## Calculated volume per atom and density of crystals of space group I4/mmm that contain sulfur

This table holds calculated values of the volume per atom and density for 7 crystals of space group I4/mmm that contain sulfur, obtained with MACE-MPA-0 in MACE 0.3.16. Unlike the other values, the mean atomic mass follows from the formula and requires no calculation.

\begin{tabular}{lrrr}
\hline
crystal & mean atomic mass (u) & volume per atom (Å³) & density (g/cm³) \\
\hline
ScCu2PS2 & 45 & 18.4 & 4.028 \\
Mg3ZnSe2S2 & 45 & 19.0 & 3.932 \\
YCu2PS2 & 52 & 20.8 & 4.133 \\
LaCu2PS2 & 60 & 22.9 & 4.369 \\
Pb3SeS2 & 127 & 28.3 & 7.478 \\
Ca4Bi2S & 87 & 32.4 & 4.468 \\
Pb5Te4S & 158 & 33.9 & 7.736 \\
\hline
\end{tabular}

Crystals with a larger volume per atom tend to have a higher mean atomic mass as well, though the relation is not strict. The tendency does not hold for Ca4Bi2S and Pb3SeS2. With 32.4 Å³ against 28.3 Å³, Ca4Bi2S has the larger volume per atom, yet its mean atomic mass is lower: 87 u against 127 u. Along the series ScCu2PS2 18.4 Å³, YCu2PS2 20.8 Å³, LaCu2PS2 22.9 Å³, in which a single element descends its group, each step raises the volume per atom.